This table holds calculated minimum direct gaps for 14 crystals of space group P4/mmm that contain oxygen. The calculations used PBEsol and were run in FLEUR MaX-R8.1. Before these calculations, I relaxed the crystal structures with r2SCAN. The mean atomic mass column is derived from the formulas, not from the calculations.

```
crystal    minimum direct gap (eV)  mean atomic mass (u)
BaSrTi2O6                    2.006                 41.67
CaTi2PbO6                    2.049                 43.90
KLaTi2O6                     2.026                 36.97
BaHfAl2O6                    2.528                 46.58
Ba2HfTiO6                    1.922                 59.70
SrTi2SnO6                    1.624                 39.81
CsLiNb2O6                    1.478                 42.17
TiPbSO2                      0.187                 63.83
CsNaNb2O6                    1.470                 43.77
Ca2ZrTiO6                    1.957                 31.52
BaHf2PbO6                    3.550                 79.75
BaSn2PbO6                    1.788                 67.79
HfAl2PbO6                    2.990                 53.56
Sr2TiSnO6                    2.318                 43.78
```

The minimum direct gap does not follow the mean atomic mass in any clear way here. For the crystals that contain hafnium, 4 in all, the mean minimum direct gap comes to 2.748 eV, against 1.690 eV for the remaining ones. Of the crystals in the table, BaHf2PbO6 has the largest minimum direct gap, at 3.550 eV, and TiPbSO2 has the smallest minimum direct gap, at 0.187 eV.